This covers 9 sheets that contain tellurium. For each one the table gives mean nearest-neighbour distance, layer spacing and work function, calculated with r2SCAN+D3(BJ) in the unnamed plane-wave code.

```
crystal,form,mean nearest-neighbour distance (Å),layer spacing (Å),work function (eV)
Ta5Te2,2 layers,2.8706,12.4505,3.807
ZrTe5,2 layers,2.8850,7.4224,4.428
CuTe,4 layers,2.5830,7.0294,4.661
Hf2Te3S,3 layers,2.6982,6.9947,4.841
Zr3TiTe8,3 layers,2.8431,6.9474,5.029
Hf3TiTe8,2 layers,2.8346,6.9470,4.941
Zr2TiTe6,2 layers,2.8344,6.7292,4.994
Zr2Te3Se,2 layers,2.8139,6.6958,5.058
ZrHfTe2Se2,2 layers,2.7431,6.5861,5.052
```

If you sort by layer spacing, the work function mostly drops as you go. A larger layer spacing tends to mean a smaller work function. Zr3TiTe8 and Hf3TiTe8 go against this. Zr3TiTe8 has the larger layer spacing of the two (6.9474 Å against 6.9470 Å), but its work function is larger: 5.029 eV against 4.941 eV. Zr2Te3Se has the largest work function, at 5.058 eV. Ta5Te2 has the smallest, at 3.807 eV.